## Films that contain chlorine compared by electron affinity, ionisation energy and mean nearest-neighbour distance

For this exercise we calculated the electron affinity, ionisation energy and mean nearest-neighbour distance of 6 films that contain chlorine with vdW-DF-cx, using SIESTA, and collected the results in the table.

```
crystal         crystal structure                     film  electron affinity (eV)  ionisation energy (eV)  mean nearest-neighbour distance (Å)
NaCl(001)               rock salt                    8.4 Å                     1.1                   6.444                               2.8150
Ag3Au2Cl5(110)                  –  10 Å, Au at the surface                     5.6                   5.631                               2.7244
AgCl(110)                       –  10 Å, Ag at the surface                     4.4                   5.368                               2.7048
Cu2Ag3Cl5(110)                  –  10 Å, Cu at the surface                     4.9                   5.640                               2.5209
LiAgCl2(11-20)                R3m                    4.0 Å                     3.0                   6.523                               2.4364
LiCl(11-20)              wurtzite                   11.8 Å                     1.6                   7.479                               2.3736
```

Compare the ionisation energy with the electron affinity: where the first is higher, the second is usually smaller. The tendency does not hold for Ag3Au2Cl5(110) and AgCl(110). The ionisation energy of Ag3Au2Cl5(110) is higher, 5.631 eV against 5.368 eV, but its electron affinity, 5.6 eV, is larger than that of AgCl(110), 4.4 eV.